Formation energy, volume per atom and maximum atomic spin moment: results for crystals that contain selenium

This table covers 9 crystals that contain selenium. Listed are formation energy, volume per atom and maximum atomic spin moment, calculated at the PBE+U level with VASP. The mean atomic mass is not a calculated result. It follows from the formula.

| crystal | structure | formation energy (eV/atom) | volume per atom (Å³) | mean atomic mass (u) | max. spin moment of an atom (μB) |
|---|---|---|---|---|---|
| KFeSe2O8 | P321 | -1.42 | 16.61 | 32 | 4.3 |
| VSe2O6 | P2_1/c | -1.66 | 15.91 | 34 | 1.0 |
| NbVSeO6 | Ima2 | -2.17 | 14.45 | 35 | 1.0 |
| Sr4Fe6SeO16 | Fmm2 | -2.11 | 17.51 | 38 | 4.2 |
| V3Pb4SeO13 | R3m | -1.85 | 12.95 | 60 | 1.0 |
| EuCu2GeSe4 | P3_121 | -0.91 | 24.74 | 83 | 6.7 |
| EuGa2Se4 | Cccm | -1.31 | 27.63 | 87 | 6.7 |
| Gd2CdSe2O2 | P4_2/nmc | -2.64 | 20.96 | 88 | 6.8 |
| RbGd2CuSe4 | Cmcm | -1.73 | 27.51 | 97 | 6.9 |

The table shows a tendency for volume per atom to be larger where maximum atomic spin moment is larger. Compare Gd2CdSe2O2 and EuGa2Se4: Gd2CdSe2O2 has the larger maximum atomic spin moment (6.8 μB, 6.7 μB), yet its volume per atom of 20.96 Å³ is smaller than that of EuGa2Se4, 27.63 Å³. The 3 crystals that contain vanadium have a mean maximum atomic spin moment of 1.0 μB. The others average 5.9 μB. EuGa2Se4 (maximum atomic spin moment 6.7 μB, volume per atom 27.63 Å³) and Gd2CdSe2O2 (maximum atomic spin moment 6.8 μB, volume per atom 20.96 Å³) match closely in maximum atomic spin moment but not in volume per atom.